**Table: formation energy and mean nearest-neighbour distance for crystals that contain copper**

What follows are 8 crystals that contain copper with their formation energy and mean nearest-neighbour distance. Every value comes from our own SCAN calculations in VASP 6.6.1.

```
crystal         structure  formation energy (eV/atom)  mean nearest-neighbour distance (Å)
Ti2Al2Cu2PtRh       P-4m2                      −0.864                               2.6076
Cu2PbO2              C2/c                      −0.834                               1.9303
AlCu3          Cu3Au type                      −0.252                               2.5589
Cu3AgPt2             P3m1                      −0.104                               2.5867
LiCu5              P6/mmm                       0.039                               2.4613
Cu3Sn               Fm-3m                       0.065                               2.6215
Co2NiCu            I4/mmm                       0.081                               2.4112
CdCu5              P6/mmm                       0.082                               2.4783
```

Plotting the formation energy against the mean nearest-neighbour distance for this set gives no clear pattern. The formation energy ranges from −0.864 eV/atom for Ti2Al2Cu2PtRh up to 0.082 eV/atom for CdCu5.